Computed ionisation energy, minimum direct gap and electron affinity for films that contain oxygen

I ran rVV10 calculations in VASP 6.6.1 for 11 films that contain oxygen, and the table below gives the ionisation energy, minimum direct gap and electron affinity that came out of them. The geometries come from an earlier relaxation with PBEsol, not from these calculations.

```
crystal	crystal structure	film	ionisation energy (eV)	minimum direct gap (eV)	electron affinity (eV)
SiO2(110)	rutile	5.9 Å	8.232	4.057	4.2
HfO2(100)	Pca2_1	7.8 Å	7.359	3.959	3.4
LiTaO3(11-20)	R3c	5.1 Å	6.457	3.818	2.6
YNbO4(001)	P2/c	10.5 Å	7.336	3.685	3.7
Al2O3(11-20)	R3m	9.1 Å	6.846	3.356	3.6
Ga2O3(0001)	R-3c	6.7 Å	7.355	3.088	4.3
Li2O(311)	–	14 Å, Li at the surface	4.394	2.731	1.9
Ba2HfO4(001)	I4/mmm	20.0 Å	3.977	2.728	1.4
TaPO5(100)	–	10 Å, O at the surface	7.616	2.695	5.1
Mg2CdO3(010)	Immm	4.4 Å	5.228	1.669	3.6
Li9AgO5(311)	–	14 Å, Ag at the surface	4.969	1.071	4.0
```

Of all the crystals in the table, SiO2(110) has the highest ionisation energy, at 8.232 eV, while Ba2HfO4(001) has the lowest, at 3.977 eV. The ionisation energy follows the electron affinity fairly well, in the sense that crystals whose electron affinity is larger mostly have a higher ionisation energy too. Li9AgO5(311) and HfO2(100) go against the trend. With an electron affinity of 4.0 eV, Li9AgO5(311) lies above HfO2(100) at 3.4 eV, while its ionisation energy is lower, at 4.969 eV against 7.359 eV. The 3 crystals that contain lithium have a mean ionisation energy of 5.273 eV, while the others average 6.744 eV.